The minimum optical phonon frequency, maximum zone-centre phonon frequency without LO shift, density and isotopically pure lattice thermal conductivity at 300 K of crystals that contain cadmium

This table contains 6 crystals that contain cadmium together with their minimum optical phonon frequency, maximum zone-centre phonon frequency without LO shift, density and isotopically pure lattice thermal conductivity at 300 K. None of the values were taken from elsewhere, since I calculated all of them with PET-OMAD-S in UPET 0.3.1.

```
crystal             min. optical phonon at Γ (cm⁻¹)  max. phonon at Γ, no LO shift (cm⁻¹)  density (g/cm³)  lattice thermal conductivity at 300 K, single isotopes (W/(m K))
Mg2CdS3 (I-4m2)                                  66                                   363            3.063                                                                 9
Mg2CdSeS2 (Cmc2_1)                               47                                   341            3.459                                                                 5
ZnCdSe2 (P3m1)                                   41                                   208            5.533                                                                 4
Cd3HgS4 (P3m1)                                   24                                   292            5.554                                                                 3
Cd5Se4S (R3m)                                    24                                   272            5.508                                                                 6
CdHg2SeS2 (Cmc2_1)                               23                                   281            6.936                                                                 1
```

In general I found that a higher density goes together with a lower isotopically pure lattice thermal conductivity at 300 K, but not in every case. For Cd5Se4S and Mg2CdSeS2, the relation is reversed. The density of Cd5Se4S is higher (5.508 g/cm³ against 3.459 g/cm³), but its isotopically pure lattice thermal conductivity at 300 K is higher (6 W/(m K) against 5 W/(m K)). Of all the crystals in the table, CdHg2SeS2 has the highest density (6.936 g/cm³) and Mg2CdS3 the lowest (3.063 g/cm³).